Shear modulus, bulk modulus and mean nearest-neighbour distance for crystals of space group Amm2

Here we look at 11 crystals of space group Amm2. For each one, the table gives the shear modulus, bulk modulus and mean nearest-neighbour distance, calculated with MACE-MPA-0 using MACE 0.3.16.

```
crystal       shear modulus (GPa)  bulk modulus (GPa)  mean nearest-neighbour distance (Å)
Al2In2As3P                  27.24                  68                               2.4921
HfWSi4                      52.75                 141                               2.5212
CaCdPtSn                    24.95                  62                               2.8337
Ni5CuSb2                    50.45                 146                               2.5571
Ba2Sr2RuMoO8                41.00                  99                               2.1925
NiPtGe                      29.44                 168                               2.4052
Ti5NbO10                    32.71                 141                               1.9497
Ti2CoNiSi2                  82.23                 181                               2.4102
Al2Ga2Sb3P                  27.35                  54                               2.5288
Zn3Ni10Si3                  63.12                 166                               2.3624
Zr4MnAl7                    70.52                 116                               2.7286
```

As a general tendency, the shear modulus is higher where the bulk modulus is higher. NiPtGe and Zr4MnAl7 go against this. With 168 GPa, NiPtGe has the higher bulk modulus (for Zr4MnAl7 it is 116 GPa), but the shear modulus of NiPtGe, 29.44 GPa, is lower than that of Zr4MnAl7, 70.52 GPa.